## Calculated volume per atom and density, crystals of space group I-43d

This table holds volume per atom and density of 7 crystals of space group I-43d. None of it is measured. I calculated everything with PET-OMat-S in UPET. Unlike the other columns, the mean atomic mass needs no calculation. The formula gives it.

```json
[
  {"crystal": "Si3N4", "mean atomic mass (u)": 20.0, "volume per atom (Å³)": 9.763, "density (g/cm³)": 3.408},
  {"crystal": "Ge3N4", "mean atomic mass (u)": 39.1, "volume per atom (Å³)": 11.646, "density (g/cm³)": 5.580},
  {"crystal": "Sn3N4", "mean atomic mass (u)": 58.9, "volume per atom (Å³)": 15.266, "density (g/cm³)": 6.404},
  {"crystal": "Ga", "mean atomic mass (u)": 69.7, "volume per atom (Å³)": 19.049, "density (g/cm³)": 6.078},
  {"crystal": "In", "mean atomic mass (u)": 114.8, "volume per atom (Å³)": 27.796, "density (g/cm³)": 6.859},
  {"crystal": "La4As3", "mean atomic mass (u)": 111.5, "volume per atom (Å³)": 27.995, "density (g/cm³)": 6.613},
  {"crystal": "La4Bi3", "mean atomic mass (u)": 168.9, "volume per atom (Å³)": 34.546, "density (g/cm³)": 8.120}
]
```

Crystals with a higher mean atomic mass mostly have a larger volume per atom too. One exception: In has a higher mean atomic mass than La4As3, 114.8 u against 111.5 u, but its volume per atom is smaller, 27.796 Å³ against 27.995 Å³. Averaged over the 3 crystals that contain nitrogen, the volume per atom is 12.225 Å³. For the others it is 27.346 Å³.